Gold vacancies: maximum shift of a host atom and outward shift of the neighbours

Listed here are 8 gold vacancies with their maximum shift of a host atom and outward shift of the neighbours, as calculated with PET-OMAD-S in UPET.

| crystal | crystal structure | defect | max. shift of a host atom (Å) | mean outward shift of neighbours (Å) |
|---|---|---|---|---|
| LaAl3Au | I4mm | Au vacancy, cell of 24 atoms | 0.17 | −0.16 |
| CuAu5Sn6 | R-3 | Au vacancy (site 3 of 3), cell of 23 atoms | 0.16 | −0.09 |
| Au2Bi | cubic Laves | Au vacancy, cell of 23 atoms | 0.11 | −0.10 |
| AuPt3 | C2/c | Au vacancy, cell of 31 atoms | 0.09 | −0.07 |
| AgAu7 | Fm-3m | Au vacancy (next to 2 Ag and 10 Au), cell of 31 atoms | 0.08 | −0.05 |
| Ba2AuPtAs2 | P-6m2 | Au vacancy, cell of 23 atoms | 0.07 | −0.07 |
| LiAu2 | CdI2 type | Au vacancy, +1.2% biaxial strain in the (0001) plane, cell of 26 atoms | 0.05 | −0.03 |
| Hf2Au | I4/mmm | Au vacancy, −0.75% biaxial strain in the (001) plane, cell of 26 atoms | 0.04 | −0.02 |

I see a general tendency for the outward shift of the neighbours to be smaller in crystals whose maximum shift of a host atom is larger. The Au vacancy in CuAu5Sn6 has a larger maximum shift of a host atom than the Au vacancy in Au2Bi (0.16 Å against 0.11 Å), yet its outward shift of the neighbours is larger: −0.09 Å against −0.10 Å. The largest maximum shift of a host atom in the table belongs to the Au vacancy in LaAl3Au (0.17 Å), the smallest to the Au vacancy in Hf2Au (0.04 Å).